# Band gaps for a set of crystals of space group P-3m1

We calculated the band gaps of 6 crystals of space group P-3m1 with optB86b-vdW+U in VASP and give the results in the table. The crystal structures were relaxed beforehand with PBEsol, a different method from the one used for these values. The mean atomic mass is read off the formula, so it does not depend on the calculations.

| crystal | mean atomic mass (u) | band gap (eV) |
|---|---|---|
| HfTa2O6 | 70.71 | 0.000 |
| HfSn2O6 | 56.88 | 1.549 |
| Ce2SO2 | 68.86 | 1.637 |
| HfTi2O6 | 41.14 | 2.074 |
| Zr2HfO6 | 50.77 | 3.474 |
| Gd2O3 | 72.50 | 3.845 |

The band gap ranges from 0.000 eV for HfTa2O6 up to 3.845 eV for Gd2O3. In this table the band gap and the mean atomic mass show no clear relation.